**Band gaps of crystals that contain oxygen**

We calculate the band gaps of 16 crystals that contain oxygen. We use PW91 and run the calculations in Quantum ESPRESSO. The table below shows the results. We take the structures as relaxed with PBE. The formula fixes the mean atomic mass. The calculations do not produce it.

| crystal | mean atomic mass (u) | band gap (eV) |
|---|---|---|
| BaSrTi2O6 (Fm-3m) | 41.7 | 1.79 |
| Li2TaNbO6 (R-3) | 38.4 | 2.82 |
| HfPdO3 (R-3) | 66.6 | 0.00 |
| ZrHf3O8 (Amm2) | 62.9 | 4.45 |
| Nb2O5 (I4/mmm) | 38.0 | 1.06 |
| W2SiGeO8 (Pmmm) | 49.7 | 0.00 |
| ZrO2 (P4_2/mnm) | 41.1 | 3.56 |
| SiO2 (P4_12_12) | 20.0 | 5.59 |
| ZrHfTi2O8 (I-4) | 41.1 | 3.17 |
| HfTiPb2O6 (I4mm) | 73.7 | 2.35 |
| GeO2 (Pbcn) | 34.9 | 1.50 |
| GaInO3 (R32) | 46.5 | 1.40 |
| Hf3TiO8 (I-42m) | 59.3 | 3.39 |
| BaTaO3 (cubic perovskite) | 73.3 | 0.00 |
| ZrO2 (P2_1/c) | 41.1 | 3.64 |
| BaSrHf2O6 (P4/mmm) | 67.8 | 3.75 |

The 4 crystals that contain zirconium have a mean band gap of 3.71 eV. The others have a mean of 1.97 eV. In this table the band gap and the mean atomic mass show no clear relation.